# Crystals that contain germanium: calculated densities of states near the Fermi level

The values of densities of states near the Fermi level below were calculated, not measured. They cover 16 crystals that contain germanium and were obtained with MS2 in GPAW. The crystal structures were relaxed beforehand with rev-vdW-DF2. The mean atomic mass comes directly from the formula, not from the calculations.

| crystal | mean atomic mass (u) | DOS within 0.2 eV of the Fermi level (states/eV per atom) |
|---|---|---|
| GeSnTe2 (Pmc2_1) | 111.63 | 0.03 |
| Si4GeC3 (Pmm2) | 27.63 | 0.11 |
| Ga2Ge2Se5 (P-3m1) | 75.51 | 0.15 |
| Si3Ge2Sn2C3 (P3m1) | 50.30 | 0.16 |
| SnGeSiC (P3m1) | 57.86 | 0.17 |
| ZrGe2PbTe5 (P3m1) | 120.19 | 0.21 |
| GePbTeC (P3m1) | 104.86 | 0.24 |
| GaGe2SbTe5 (P3m1) | 108.30 | 0.28 |
| InGe2BiTe5 (P3m1) | 123.01 | 0.30 |
| GeSnPbC (P3m1) | 102.64 | 0.30 |
| Si2GeSnC2 (P3m1) | 45.26 | 0.30 |
| InGe2SbTe5 (P3m1) | 113.32 | 0.31 |
| Cr2Ge2O5 (P-3m1) | 36.58 | 0.36 |
| Mn2Ge2O5 (P-3m1) | 37.24 | 0.37 |
| ScInGe2Te5 (P3m1) | 104.78 | 0.40 |
| Fe2Ge2O5 (P-3m1) | 37.44 | 0.57 |

Between the density of states near the Fermi level and the mean atomic mass, this table shows no clear connection.